Table of Fermi velocity and density of states near the Fermi level for crystals of space group R-3m

12 crystals of space group R-3m. Columns: Fermi velocity and density of states near the Fermi level. Values calculated with PBE, run in FLEUR. Before the runs, all structures had been relaxed with PBEsol.

```json
[
  {"crystal": "LiCoTe2", "mean Fermi velocity (×10⁵ m/s)": 2.69, "DOS within 0.2 eV of the Fermi level (states/eV per atom)": 0.453},
  {"crystal": "AgInTe2", "mean Fermi velocity (×10⁵ m/s)": 6.31, "DOS within 0.2 eV of the Fermi level (states/eV per atom)": 0.527},
  {"crystal": "CoNi2Pt", "mean Fermi velocity (×10⁵ m/s)": 3.14, "DOS within 0.2 eV of the Fermi level (states/eV per atom)": 1.191},
  {"crystal": "LiZn", "mean Fermi velocity (×10⁵ m/s)": 9.76, "DOS within 0.2 eV of the Fermi level (states/eV per atom)": 0.331},
  {"crystal": "TiPtN2", "mean Fermi velocity (×10⁵ m/s)": 3.71, "DOS within 0.2 eV of the Fermi level (states/eV per atom)": 0.650},
  {"crystal": "LiPd", "mean Fermi velocity (×10⁵ m/s)": 7.33, "DOS within 0.2 eV of the Fermi level (states/eV per atom)": 0.338},
  {"crystal": "PtIr", "mean Fermi velocity (×10⁵ m/s)": 4.92, "DOS within 0.2 eV of the Fermi level (states/eV per atom)": 1.302},
  {"crystal": "TaVS2", "mean Fermi velocity (×10⁵ m/s)": 3.30, "DOS within 0.2 eV of the Fermi level (states/eV per atom)": 1.024},
  {"crystal": "ZrWC2", "mean Fermi velocity (×10⁵ m/s)": 5.99, "DOS within 0.2 eV of the Fermi level (states/eV per atom)": 0.285},
  {"crystal": "ZrWN2", "mean Fermi velocity (×10⁵ m/s)": 6.30, "DOS within 0.2 eV of the Fermi level (states/eV per atom)": 0.443},
  {"crystal": "LiCu", "mean Fermi velocity (×10⁵ m/s)": 8.90, "DOS within 0.2 eV of the Fermi level (states/eV per atom)": 0.334},
  {"crystal": "Ga2SbCl", "mean Fermi velocity (×10⁵ m/s)": 5.58, "DOS within 0.2 eV of the Fermi level (states/eV per atom)": 0.458}
]
```

- In most rows a higher Fermi velocity goes with a lower density of states near the Fermi level.
- Counterexample: Fermi velocity of PtIr is higher than that of LiCoTe2 (4.92 ×10⁵ m/s, 2.69 ×10⁵ m/s), yet the density of states near the Fermi level of PtIr is higher (1.302 states/eV per atom, 0.453 states/eV per atom).
- LiPd and ZrWC2 also go against the trend: LiPd has the higher Fermi velocity (7.33 ×10⁵ m/s vs. 5.99 ×10⁵ m/s), but its density of states near the Fermi level is higher (0.338 states/eV per atom vs. 0.285 states/eV per atom).